Listed here are 17 sheets that contain iodine with their electron affinity, minimum direct gap and ionisation energy. The values come from calculations with r2SCAN+rVV10, run in VASP 6.6.1. Structural relaxation preceded these calculations and was done with PBE+D3(BJ).

```
crystal            form  electron affinity (eV)  minimum direct gap (eV)  ionisation energy (eV)
Li4I2O         2 layers                   1.188                     5.31                    6.29
NaGeI3         2 layers                   3.324                     2.94                    6.19
AuI            2 layers                   3.325                     2.07                    5.07
AgI        single layer                   3.513                     2.43                    5.94
PbI2           3 layers                   3.763                     2.69                    6.45
BiI3       single layer                   3.844                     3.03                    6.74
CdGeI4         3 layers                   3.873                     2.59                    6.05
BiSbI6         3 layers                   3.906                     2.43                    6.33
SbI3           3 layers                   3.906                     2.27                    6.17
Sb2S2IBr       2 layers                   3.944                     1.93                    5.88
SbAsI6         2 layers                   3.965                     2.21                    6.15
CdI2           4 layers                   3.987                     2.75                    6.57
NbIBrO     single layer                   4.490                     1.18                    5.64
BiSbSe2I2      2 layers                   4.646                     1.69                    6.27
BiIO           3 layers                   4.741                     2.20                    6.61
InAgI4     single layer                   4.822                     1.19                    5.82
SnPbI6     single layer                   5.440                     1.10                    6.41
```

The minimum direct gap ranges from 1.10 eV for SnPbI6 to 5.31 eV for Li4I2O. In most cases, a crystal whose minimum direct gap is larger has a smaller electron affinity. CdI2 runs against this tendency: its minimum direct gap of 2.75 eV is larger than that of AuI (2.07 eV), yet its electron affinity, 3.987 eV, is larger than the 3.325 eV of AuI.